# Density of states near the Fermi level and formation energy across a set of crystals that contain titanium

In Quantum ESPRESSO, with LDA, the density of states near the Fermi level and formation energy were calculated for 16 crystals that contain titanium, and the table reports the results. From the formula alone follows the mean atomic mass, which is therefore not a calculated quantity.

```
crystal	structure	DOS within 0.2 eV of the Fermi level (states/eV per atom)	mean atomic mass (u)	formation energy (eV/atom)
HfTiVO6	P3m1	0.3	41.48	-3.15
Hf3TiN4	Imm2	0.3	79.92	-2.11
HfTiCO	P4/mmm	0.4	63.59	-1.92
Ti4CN3	Pmmm	0.4	30.69	-1.90
TiAl3N4	P-43m	0.5	23.11	-1.58
TiNbCN	P4/mmm	0.4	41.70	-1.35
Ti4Al2CN	P-3m1	0.4	33.93	-1.10
Ti2VC3	I4/mmm	0.3	30.45	-0.80
TiMoSi4	F222	0.4	42.69	-0.61
TiVSi4	Amm2	0.5	35.19	-0.52
TiNbC2	P6_3mc	0.5	41.20	-0.23
TiTaWMo	Cmm2	1.0	127.15	-0.08
TiFeCoRe	P4mm	1.3	87.21	-0.06
TiTaW2	Cmm2	1.1	149.12	-0.02
TiNbCu4	F-43m	1.6	65.83	0.05
TiAlW2	Heusler	1.4	110.63	0.18
```

Of all entries, TiAlW2 shows the highest formation energy and HfTiVO6 the lowest, with 0.18 eV/atom and -3.15 eV/atom respectively. Taken over the whole table, a higher density of states near the Fermi level is mostly found together with a higher formation energy. An exception is Ti2VC3 against HfTiCO: Ti2VC3 has the higher formation energy of the two (-0.80 eV/atom against -1.92 eV/atom), yet its density of states near the Fermi level of 0.3 states/eV per atom is lower than that of HfTiCO (0.4 states/eV per atom). Of the entries, 3 contain hafnium, and their mean formation energy is -2.39 eV/atom, compared with -0.62 eV/atom for the remaining crystals.